For 16 crystals that contain zinc, the table gives the density, volume per atom and band gap as obtained from PBEsol+U calculations carried out with Quantum ESPRESSO. The column with the mean atomic mass is taken from the formula of each crystal rather than computed. These results say nothing about whether all of the crystals can be made. A number of them exist only on paper.

| crystal | structure | mean atomic mass (u) | density (g/cm³) | volume per atom (Å³) | band gap (eV) |
|---|---|---|---|---|---|
| ZnHgSe2 | P-4m2 | 105.98 | 6.9 | 25.61 | 0.00 |
| ZnHgSe2 | P3m1 | 105.98 | 6.9 | 25.62 | 0.00 |
| ZnCd3Te2S2 | Cmm2 | 90.24 | 5.4 | 27.77 | 0.48 |
| K2ZnO2 | Immm | 35.11 | 3.4 | 17.26 | 0.74 |
| ZnCd3Te4 | P-43m | 114.13 | 5.8 | 32.72 | 0.76 |
| MgZn2CdO4 | Amm2 | 41.43 | 5.1 | 13.50 | 0.85 |
| Zn3CdSe4 | P-4m2 | 78.05 | 5.5 | 23.77 | 0.98 |
| ZnO | rock salt | 40.69 | 6.9 | 9.74 | 1.20 |
| Zn2SeS | P-4m2 | 60.45 | 4.8 | 20.82 | 1.64 |
| MgZnO2 | P4/mmm | 30.42 | 5.3 | 9.57 | 1.89 |
| MgZnO2 | P-4m2 | 30.42 | 4.2 | 11.91 | 2.20 |
| MgZn2O3 | P-3m1 | 33.84 | 5.8 | 9.61 | 2.22 |
| ZnS | zinc blende | 48.72 | 4.2 | 19.47 | 2.24 |
| MgZnO2 | Cmmm | 30.42 | 4.1 | 12.43 | 2.26 |
| SrLaNbZnO6 | F-43m | 48.08 | 6.3 | 12.60 | 2.93 |
| SrLaTaZnO6 | F-43m | 56.89 | 7.5 | 12.65 | 3.12 |

If the crystals are compared in pairs, the one with the larger volume per atom mostly has the higher mean atomic mass too. An exception is found in K2ZnO2 and SrLaNbZnO6, where the crystal with the larger volume per atom, K2ZnO2 (17.26 Å³ against 12.60 Å³), has the lower mean atomic mass, 35.11 u against 48.08 u.

Among the entries, 9 crystals contain oxygen. Their volume per atom averages 12.14 Å³, while the others average 25.11 Å³. The largest volume per atom in the table belongs to ZnCd3Te4 (32.72 Å³), the smallest to MgZnO2 (P4/mmm) (9.57 Å³).